Here are the mean nearest-neighbour distance and band gap for 9 films that contain oxygen. All values were calculated with PBEsol, using Quantum ESPRESSO.

```
crystal	crystal structure	film	mean nearest-neighbour distance (Å)	band gap (eV)
CaAl2O4(010)	P2_1/m	7.5 Å	1.934	3.99
ZrHfO4(010)	Pc	5.2 Å	1.996	3.96
NaScO2(11-20)	R-3m	9.4 Å	2.103	3.12
CdSe2O5(001)	C2/c	7.8 Å	1.767	3.12
V2CdO6(010)	C2/m	3.5 Å	1.750	2.50
AlGaO3(110)	C2/m	11.6 Å	1.779	1.99
MgZnO2(11-20)	R-3m	9.0 Å	2.037	1.17
NiWO4(001)	P2/c	9.8 Å	1.845	0.41
Na3AgO2(111)	–	13 Å, Ag at the surface	2.387	0.16
```

The smallest mean nearest-neighbour distance belongs to V2CdO6(010), at 1.750 Å. The largest belongs to Na3AgO2(111), at 2.387 Å. Knowing the mean nearest-neighbour distance of one of these crystals doesn't tell you much about its band gap.